Computed effective hole mass, mean nearest-neighbour distance, density and formation energy across crystals of space group R3

Listed here are 13 crystals of space group R3 with their effective hole mass, mean nearest-neighbour distance, density and formation energy, each obtained from an r2SCAN calculation in the unnamed plane-wave code.

| crystal | hole mass (mₑ) | mean nearest-neighbour distance (Å) | density (g/cm³) | formation energy (eV/atom) |
|---|---|---|---|---|
| SrAl3Ge3Pb2H3 | 0.772 | 2.110 | 5.662 | −0.11 |
| Zn6Se5S | 0.364 | 2.404 | 5.107 | −0.86 |
| ScGa5N6 | 0.555 | 1.957 | 5.581 | −0.83 |
| Lu3ScAl2Ga2O12 | 2.679 | 1.956 | 7.527 | −3.23 |
| Cd2GeSnO6 | 2.035 | 1.979 | 7.539 | −1.59 |
| Si11Ge | 0.250 | 2.355 | 2.596 | 0.02 |
| Na2Ta2S3O3 | 0.767 | 2.181 | 5.620 | −1.84 |
| Sc2AlN3 | 0.539 | 1.988 | 3.547 | −1.79 |
| LiNb2HO6 | 1.748 | 1.739 | 4.959 | −2.37 |
| Y2AlGaO6 | 1.142 | 1.966 | 5.827 | −3.28 |
| LiTa2HO6 | 1.903 | 1.757 | 8.045 | −2.51 |
| MgZnGe2O6 | 2.314 | 1.895 | 5.616 | −2.05 |
| LiV2HO6 | 2.894 | 1.641 | 3.960 | −2.07 |

Crystals with a larger mean nearest-neighbour distance mostly have a smaller effective hole mass, though not in every case. For Lu3ScAl2Ga2O12 and LiNb2HO6, things go the other way: Lu3ScAl2Ga2O12 leads in mean nearest-neighbour distance with 1.956 Å against 1.739 Å, but its effective hole mass is larger, at 2.679 mₑ compared with 1.748 mₑ. The 8 crystals that contain oxygen have a mean effective hole mass of 1.935 mₑ, and the others one of 0.496 mₑ. For ScGa5N6 and Lu3ScAl2Ga2O12, the mean nearest-neighbour distance is about the same (1.957 Å, 1.956 Å), while the effective hole mass differs clearly (0.555 mₑ, 2.679 mₑ). Ranked by effective hole mass, LiV2HO6 stands at the top with 2.894 mₑ and Si11Ge at the bottom with 0.250 mₑ.